Take 10 crystals of space group P2/m that contain oxygen. Their band gap and lattice parameter a were worked out with PBE+D3 in CP2K 2026.2, and that is what the table shows. The mean atomic mass column is different from the others, since it comes straight from the formula rather than from any calculation. Keep in mind that the calculations say nothing about whether each crystal can be made, and some of these exist only on paper.

```
crystal     mean atomic mass (u)  band gap (eV)   a (Å)
GaCuH4O4                    20.1           0.00  4.5969
GaAgH4O4                    24.6           0.89  4.5712
BaSrBi4O12                  69.6           1.13  5.6319
AlGaCu2O4                   36.0           1.19  5.0810
Ca4SnPbO8                   43.9           1.88  5.8462
Si2GeSnO8                   31.3           2.03  4.4177
BaSrSb4O12                  50.2           2.40  5.4409
BaSrAs4O12                  39.8           2.86  4.9885
NaGaH4O4                    16.1           2.93  4.6865
Si3GeO8                     23.7           3.43  4.2712
```

Ca4SnPbO8 comes out with the largest lattice parameter a in the table, 5.8462 Å, while Si3GeO8 has the smallest, 4.2712 Å. Looking across the table, a larger lattice parameter a tends to come with a higher mean atomic mass. Compare NaGaH4O4 with Si2GeSnO8. The lattice parameter a is larger for NaGaH4O4 (4.6865 Å against 4.4177 Å), but the mean atomic mass of NaGaH4O4 is lower (16.1 u against 31.3 u). In BaSrAs4O12 4.9885 Å, BaSrSb4O12 5.4409 Å, BaSrBi4O12 5.6319 Å, one element steps down its group while the rest stay put, and each step raises the lattice parameter a. The mean lattice parameter a is 5.3538 Å for the 3 crystals that contain strontium and 4.7815 Å for all the rest.